## Densities of states near the Fermi level for a set of crystals that contain cobalt

In this exercise we work with 18 crystals that contain cobalt, whose densities of states near the Fermi level were computed at the r2SCAN+rVV10 level in VASP. The crystal structures used here had previously been relaxed with PBE. Only the mean atomic mass was obtained without calculation, simply from the formula.

```
crystal      structure  mean atomic mass (u)  DOS within 0.2 eV of the Fermi level (states/eV per atom)
Co3PtTe4          P2/m                110.28                                                      0.649
Hf2CoNi3Si4       C222                 70.43                                                      0.411
LiCoAs          P4/nmm                 46.93                                                      0.679
Ta3Co3RuGe          R3                111.67                                                      0.788
FeCoNi            Imm2                 57.82                                                      0.832
CoNiSi2           P2_1                 43.45                                                      0.400
TiTaCo2         P4/mmm                 86.67                                                      0.757
CoCuSnBi          P3m1                112.54                                                      0.624
Co2NiPt           Pmmm                 92.91                                                      0.805
CoCu2Pt           P2/m                 95.28                                                      0.478
Al5Co2Ru3         P2/m                 55.60                                                      0.572
Co3Ir         P6_3/mmc                 92.25                                                      0.813
Co3Ni3Pd2           Pm                 70.71                                                      1.000
Co3N            P6_322                 47.70                                                      0.947
CoPt            P4/mmm                127.01                                                      0.788
CoPdSi2           P2_1                 55.38                                                      0.415
CoNi2Cu            R3m                 59.97                                                      0.985
Zr4CoHg           I422                104.07                                                      1.155
```

The density of states near the Fermi level ranges from 0.400 states/eV per atom for CoNiSi2 up to 1.155 states/eV per atom for Zr4CoHg. Comparing density of states near the Fermi level with mean atomic mass row by row, no consistent pattern appears. The 3 crystals that contain silicon have a mean density of states near the Fermi level of 0.409 states/eV per atom. The others average 0.791 states/eV per atom.